Calculations with r2SCAN in the unnamed code were carried out for 9 crystals of space group R-3m. The table gives the resulting elastic constant C11 and elastic constant C13. The column for mean atomic mass is computed from the formula of each crystal and is independent of the method used.

```json
[
  {"crystal": "Ti3Co4Rh", "C11 (GPa)": 333.7, "mean atomic mass (u)": 60.3, "C13 (GPa)": 134.18},
  {"crystal": "AlGaAg2O4", "C11 (GPa)": 285.1, "mean atomic mass (u)": 47.1, "C13 (GPa)": 74.82},
  {"crystal": "InAgS2", "C11 (GPa)": 129.6, "mean atomic mass (u)": 71.7, "C13 (GPa)": 53.54},
  {"crystal": "InAgSe2", "C11 (GPa)": 110.6, "mean atomic mass (u)": 95.2, "C13 (GPa)": 47.61},
  {"crystal": "BaHgO2", "C11 (GPa)": 63.0, "mean atomic mass (u)": 92.5, "C13 (GPa)": 45.00},
  {"crystal": "MgSn2P2", "C11 (GPa)": 108.4, "mean atomic mass (u)": 64.7, "C13 (GPa)": 29.44},
  {"crystal": "SiSn4", "C11 (GPa)": 88.3, "mean atomic mass (u)": 100.6, "C13 (GPa)": 24.68},
  {"crystal": "BaHgS2", "C11 (GPa)": 29.6, "mean atomic mass (u)": 100.5, "C13 (GPa)": 24.65},
  {"crystal": "BaHgSe2", "C11 (GPa)": 24.0, "mean atomic mass (u)": 124.0, "C13 (GPa)": 21.36}
]
```

In general, the elastic constant C13 is higher where the elastic constant C11 is higher, with some exceptions. One departure from the trend concerns MgSn2P2 and BaHgO2. With an elastic constant C11 of 108.4 GPa, MgSn2P2 lies above BaHgO2 at 63.0 GPa, but its elastic constant C13, 29.44 GPa, is lower than that of BaHgO2, 45.00 GPa. Along the series BaHgO2 63.0 GPa, BaHgS2 29.6 GPa, BaHgSe2 24.0 GPa, in which a single element is exchanged for the one below it in its group, the elastic constant C11 becomes smaller at each step.